# Computed band gaps across crystals that contain nitrogen

For 19 crystals that contain nitrogen, I calculated band gaps with HSE06@PBE in GPAW, and the table collects them. For the structures themselves, a prior relaxation with r2SCAN was used. The column for mean atomic mass doesn't depend on the calculations at all, only on the formula.

| crystal | structure | band gap (eV) | mean atomic mass (u) |
|---|---|---|---|
| TaPbNO2 | P4/mmm | 1.367 | 86.8 |
| Hf2N2O | C2/m | 3.217 | 80.2 |
| LaZrNO2 | Imma | 3.172 | 55.2 |
| GeSnN2 | Ima2 | 1.318 | 54.8 |
| Ge2SnN4 | P2_1/m | 2.527 | 45.7 |
| GaIn4B3N8 | P3m1 | 1.128 | 42.1 |
| HfSi2N4 | P2_1/m | 3.651 | 41.5 |
| AlGa3P2N2 | Cm | 1.179 | 40.8 |
| Ge2N2O | Cmc2_1 | 4.327 | 37.9 |
| Al5In3N8 | P3m1 | 1.486 | 37.0 |
| AlGa2N3 | P3m1 | 3.631 | 34.7 |
| AgNO3 | R-3c | 3.362 | 34.0 |
| AlInB2N4 | Pm | 2.169 | 27.4 |
| AlN | wurtzite | 5.602 | 20.5 |
| AlN | rock salt | 6.083 | 20.5 |
| KN3 | R-3m | 5.389 | 20.3 |
| MgSiN2 | Pna2_1 | 5.571 | 20.1 |
| MgSiN2 | R-3m | 5.776 | 20.1 |
| Al2BN3 | P6_3mc | 5.710 | 17.8 |

Mostly, the crystals with a higher mean atomic mass show a smaller band gap. Hf2N2O goes against this: its mean atomic mass is higher than that of AlGa3P2N2 (80.2 u against 40.8 u), yet its band gap is larger, 3.217 eV against 1.179 eV. HfSi2N4 and AlInB2N4 break the pattern as well. The mean atomic mass of HfSi2N4 is higher, at 41.5 u compared with 27.4 u, but its band gap (3.651 eV) is larger than that of AlInB2N4 (2.169 eV).